Mean nearest-neighbour distance and effective hole mass of sheets that contain germanium

The following table gives the mean nearest-neighbour distance and effective hole mass of 8 sheets that contain germanium. The values are results of rev-vdW-DF2 calculations carried out in VASP.

```
crystal,form,mean nearest-neighbour distance (Å),hole mass (mₑ)
GeO,2 layers,2.08,1.69
Ge2SeS,single layer,2.47,0.29
GeSnS2,single layer,2.50,0.41
Ge3SnSe4,single layer,2.58,0.20
Ge2TeSe,3 layers,2.63,0.28
GeSnSe2,3 layers,2.64,0.26
Ge2Sn2TeSe3,2 layers,2.71,0.17
GeBi2Te4,2 layers,3.04,0.27
```

The largest mean nearest-neighbour distance belongs to GeBi2Te4 (3.04 Å) and the smallest to GeO (2.08 Å). The effective hole mass and the mean nearest-neighbour distance broadly run against each other: crystals whose effective hole mass is larger mostly have a smaller mean nearest-neighbour distance. A departure from this is found for GeBi2Te4 and Ge3SnSe4. Although the effective hole mass of GeBi2Te4 is larger (0.27 mₑ versus 0.20 mₑ), its mean nearest-neighbour distance is larger (3.04 Å versus 2.58 Å).